Calculated density, shear modulus and elastic constant C13 of crystals of space group P6_322

Listed are 7 crystals of space group P6_322 with their density, shear modulus and elastic constant C13, as calculated with PET-MAD-S 1.6 in UPET 0.3.1.

| crystal | density (g/cm³) | shear modulus (GPa) | C13 (GPa) |
|---|---|---|---|
| Al5Mo | 4.2 | 88 | 54.7 |
| NbCu5 | 8.9 | 51 | 86.5 |
| Cu5Mo | 9.3 | 51 | 91.3 |
| NbAl5 | 3.9 | 50 | 67.5 |
| TaCu5 | 10.9 | 59 | 88.5 |
| Al5W | 5.9 | 86 | 65.9 |
| TaAl5 | 5.5 | 65 | 58.0 |

In most cases the shear modulus is lower where the elastic constant C13 is higher. The tendency does not hold for TaCu5 and NbAl5: the elastic constant C13 of TaCu5 is higher (88.5 GPa against 67.5 GPa), while its shear modulus is higher (59 GPa against 50 GPa). NbAl5 has the lowest shear modulus (50 GPa), and Al5Mo the highest (88 GPa).